# Crystals of space group R-3c that contain bromine: mean nearest-neighbour distance, band gap and lattice parameter c

The table below lists mean nearest-neighbour distance, band gap and lattice parameter c for 6 crystals of space group R-3c that contain bromine, calculated with r2SCAN in the unnamed plane-wave code. Unlike the other columns, the mean atomic mass is taken from the formula rather than calculated.

```
crystal    mean nearest-neighbour distance (Å)  mean atomic mass (u)  band gap (eV)    c (Å)
Cs6BrCl3O                               3.1039                  90.9            2.5  17.3501
K2Br3                                   3.2284                  63.6            0.0  15.8755
Cs6Br3ClO                               3.1515                  99.0            2.3  16.9828
Cs6Br4O                                 3.1665                 103.0            2.3  17.5212
Ag2Br3                                  2.7727                  91.1            0.0  19.0499
Na2Br3                                  2.9339                  57.1            0.0  15.9293
```

- On the whole, the mean atomic mass rises with the lattice parameter c: where the lattice parameter c is larger, the mean atomic mass is mostly higher too.
- Compare Cs6BrCl3O and Cs6Br3ClO: lattice parameter c 17.3501 Å and 16.9828 Å, mean atomic mass 90.9 u and 99.0 u. Here the crystal with the larger lattice parameter c has the lower mean atomic mass, against the trend.
- The lattice parameter c is largest for Ag2Br3, with 19.0499 Å, and smallest for K2Br3, with 15.8755 Å.